Calculated net spin moments per atom for crystals that contain iron

The net spin moments per atom given here for 14 crystals that contain iron were obtained by calculation, using TPSS as implemented in VASP 6.6.1. The geometries were not relaxed with the method used for the values here, but with PBE. The mean atomic mass in the table is not a result of the calculations. It follows directly from the chemical formula.

| crystal | mean atomic mass (u) | net moment per atom (μB) |
|---|---|---|
| Mn2CdFe4Pb (R-3m) | 82 | 1.893 |
| HfFe6Ge6 (P6/mmm) | 73 | 0.903 |
| NbFe2 (P6_3/mmc) | 68 | 0.842 |
| NbFe6Ge6 (P6/mmm) | 66 | 0.970 |
| ZrFe6Ge6 (P6/mmm) | 66 | 0.923 |
| FeCoNi2 (F-43m) | 58 | 1.411 |
| FeCo (Imma) | 57 | 2.216 |
| FeNi (CsCl type) | 57 | 1.763 |
| KHf2FeO6 (Amm2) | 55 | 0.500 |
| ZnFe6Si (P2/m) | 54 | 1.679 |
| Na4ZnFe3As4 (Pmm2) | 52 | 0.693 |
| Sr3FeWO7 (I4mm) | 51 | 0.313 |
| Fe3Si (Pm-3n) | 49 | 1.642 |
| Fe4C (Pm-3m) | 47 | 1.653 |

Of all crystals in the table, FeCo has the largest net spin moment per atom (2.216 μB) and Sr3FeWO7 the smallest (0.313 μB). Knowing the net spin moment per atom of a crystal in this set does not tell you much about its mean atomic mass.